Calculated electron affinity, band gap, ionisation energy and surface energy of films that contain tellurium

This table gives calculated electron affinity, band gap, ionisation energy and surface energy for 17 films that contain tellurium. The method is PBE, and the calculations were done in GPAW 26.7.0.

```json
[
  {"crystal": "Cs2TeCl6(111)", "crystal structure": "Fm-3m", "film": "6.2 Å", "electron affinity (eV)": 3.3, "band gap (eV)": 2.85, "ionisation energy (eV)": 6.1, "surface energy (J/m²)": 0.050},
  {"crystal": "Zn4Te2SeS(010)", "crystal structure": "Cm", "film": "4.2 Å", "electron affinity (eV)": 3.2, "band gap (eV)": 2.48, "ionisation energy (eV)": 5.7, "surface energy (J/m²)": 0.192},
  {"crystal": "Hg2TeSe(11-20)", "crystal structure": "P3m1", "film": "9.1 Å", "electron affinity (eV)": 4.5, "band gap (eV)": 0.78, "ionisation energy (eV)": 5.3, "surface energy (J/m²)": 0.073},
  {"crystal": "InCuTe2(010)", "crystal structure": "C2/m", "film": "4.1 Å", "electron affinity (eV)": 3.7, "band gap (eV)": 1.53, "ionisation energy (eV)": 5.3, "surface energy (J/m²)": 0.071},
  {"crystal": "ZnHg2Te2Se(100)", "crystal structure": "I-4m2", "film": "6.7 Å", "electron affinity (eV)": 4.3, "band gap (eV)": 0.85, "ionisation energy (eV)": 5.1, "surface energy (J/m²)": 0.181},
  {"crystal": "BiSbTe2Se(010)", "crystal structure": "Cm", "film": "4.2 Å", "electron affinity (eV)": 3.6, "band gap (eV)": 1.48, "ionisation energy (eV)": 5.0, "surface energy (J/m²)": 0.154},
  {"crystal": "In2TeC(11-20)", "crystal structure": "R3m", "film": "4.0 Å", "electron affinity (eV)": 4.0, "band gap (eV)": 1.05, "ionisation energy (eV)": 5.0, "surface energy (J/m²)": 0.370},
  {"crystal": "P2Te3(010)", "crystal structure": "Pnma", "film": "3.8 Å", "electron affinity (eV)": 3.8, "band gap (eV)": 1.21, "ionisation energy (eV)": 5.0, "surface energy (J/m²)": 0.034},
  {"crystal": "InAuTe2(11-20)", "crystal structure": "R3m", "film": "6.9 Å", "electron affinity (eV)": 4.4, "band gap (eV)": 0.41, "ionisation energy (eV)": 4.8, "surface energy (J/m²)": 0.192},
  {"crystal": "MgPbTeSe(11-20)", "crystal structure": "R3m", "film": "6.4 Å", "electron affinity (eV)": 3.9, "band gap (eV)": 0.77, "ionisation energy (eV)": 4.7, "surface energy (J/m²)": 0.425},
  {"crystal": "MnCdTe2(11-20)", "crystal structure": "R3m", "film": "6.9 Å", "electron affinity (eV)": 4.4, "band gap (eV)": 0.27, "ionisation energy (eV)": 4.6, "surface energy (J/m²)": 0.275},
  {"crystal": "PbTe(001)", "crystal structure": "rock salt", "film": "16.4 Å", "electron affinity (eV)": 3.8, "band gap (eV)": 0.87, "ionisation energy (eV)": 4.6, "surface energy (J/m²)": 0.168},
  {"crystal": "SnPbTeS(010)", "crystal structure": "Cm", "film": "8.8 Å", "electron affinity (eV)": 3.6, "band gap (eV)": 0.97, "ionisation energy (eV)": 4.6, "surface energy (J/m²)": 0.168},
  {"crystal": "Ca2TeSe(11-20)", "crystal structure": "R-3m", "film": "8.7 Å", "electron affinity (eV)": 2.6, "band gap (eV)": 1.88, "ionisation energy (eV)": 4.5, "surface energy (J/m²)": 0.630},
  {"crystal": "MgSnTeC(11-20)", "crystal structure": "R3m", "film": "5.8 Å", "electron affinity (eV)": 4.2, "band gap (eV)": 0.34, "ionisation energy (eV)": 4.5, "surface energy (J/m²)": 0.118},
  {"crystal": "Sn3TeSe2(100)", "crystal structure": "Immm", "film": "4.4 Å", "electron affinity (eV)": 3.7, "band gap (eV)": 0.67, "ionisation energy (eV)": 4.4, "surface energy (J/m²)": 0.121},
  {"crystal": "CsKTe3(110)", "crystal structure": "Cmc2_1", "film": "20.8 Å", "electron affinity (eV)": 3.7, "band gap (eV)": 0.57, "ionisation energy (eV)": 4.3, "surface energy (J/m²)": 0.129}
]
```

- Among these crystals, Hg2TeSe(11-20) has the largest electron affinity (4.5 eV) and Ca2TeSe(11-20) the smallest electron affinity (2.6 eV).
- Where the band gap is larger, the electron affinity is mostly smaller.
- In2TeC(11-20) and Sn3TeSe2(100) go against this. Although In2TeC(11-20) has the larger band gap of the two (1.05 eV and 0.67 eV), its electron affinity of 4.0 eV is larger than the 3.7 eV of Sn3TeSe2(100).